## Calculated Young's modulus, Poisson's ratio and formation energy of crystals of space group P3m1 that contain tellurium

Using PBEsol as implemented in the unnamed code, the Young's modulus, Poisson's ratio and formation energy were computed for 13 crystals of space group P3m1 that contain tellurium. The table summarizes these values.

\begin{tabular}{lrrr}
\hline
crystal & Young's modulus (GPa) & Poisson's ratio & formation energy (eV/atom) \\
\hline
LaBiTe2F2 & 33.1 & 0.3825 & -1.7879 \\
Mg4TeSe2S & 37.6 & 0.3621 & -1.1450 \\
Mg3TeSeS & 37.5 & 0.3612 & -1.1156 \\
Mg2Zn2TeS3 & 53.5 & 0.3437 & -0.8928 \\
Zn6TeSeS4 & 80.6 & 0.3058 & -0.6869 \\
MgCd5Te3Se3 & 37.6 & 0.3585 & -0.5507 \\
Cd6TeSe5 & 34.9 & 0.3819 & -0.5263 \\
Zn4Te2SeS & 68.4 & 0.3036 & -0.5208 \\
Cd4TeSe3 & 38.2 & 0.3685 & -0.5069 \\
ZnCd3Te2Se2 & 44.0 & 0.3471 & -0.4635 \\
Cd4Te2SeS & 38.9 & 0.3616 & -0.4606 \\
AlAgTe2 & 45.5 & 0.3684 & -0.2089 \\
Hg4Te2SeS & 36.8 & 0.3682 & -0.1438 \\
\hline
\end{tabular}

Of all the entries, LaBiTe2F2 shows the lowest formation energy and Hg4Te2SeS the highest, with values of -1.7879 eV/atom and -0.1438 eV/atom respectively. In this table, the Young's modulus and the formation energy show no clear relation to each other. In the series Zn4Te2SeS -0.5208 eV/atom, Cd4Te2SeS -0.4606 eV/atom, Hg4Te2SeS -0.1438 eV/atom, only one element changes, moving down a group of the periodic table, and the formation energy rises at each step. Little separates Mg3TeSeS and Hg4Te2SeS in Young's modulus (37.5 GPa and 36.8 GPa), but their formation energy clearly differs, at -1.1156 eV/atom and -0.1438 eV/atom respectively.